This table holds substitution energy and density of states near the Fermi level for 9 point defects in crystals that contain copper. The values come from PBEsol calculations run in VASP.

```
crystal   crystal structure                      defect  substitution energy (eV)  DOS within 0.4 eV of the Fermi level (states/eV per atom)
Cu2GeS3                Imm2  Bi-doped, cell of 30 atoms                       0.7                                                      0.280
ZrCuSi2              P4/nmm  Al-doped, cell of 32 atoms                       0.6                                                      0.416
Cu                      fcc  Co-doped, cell of 27 atoms                       0.6                                                      0.385
YCuAsP               P4/nmm  Zr-doped, cell of 32 atoms                       0.6                                                      0.182
Al4CuPt              P4/mmm  Ag-doped, cell of 24 atoms                       0.4                                                      0.346
CuRh2Se4             spinel  As-doped, cell of 28 atoms                       0.3                                                      0.375
InCu2Ag3              P-6m2  Au-doped, cell of 24 atoms                      -0.2                                                      0.281
Cu3AsSe4              I-42m  Ge-doped, cell of 32 atoms                      -0.9                                                      0.375
CuAu3            Cu3Au type  Li-doped, cell of 32 atoms                      -1.3                                                      0.295
```

We see no clear relation between the density of states near the Fermi level and the substitution energy here. Compare Bi-doped Cu2GeS3 and Au-doped InCu2Ag3. Their densities of states near the Fermi level are nearly equal (0.280 states/eV per atom against 0.281 states/eV per atom), yet the substitution energy of Bi-doped Cu2GeS3 is 0.7 eV and that of Au-doped InCu2Ag3 is -0.2 eV. The defect energies are for neutral defects, with atoms exchanged with the pure elements.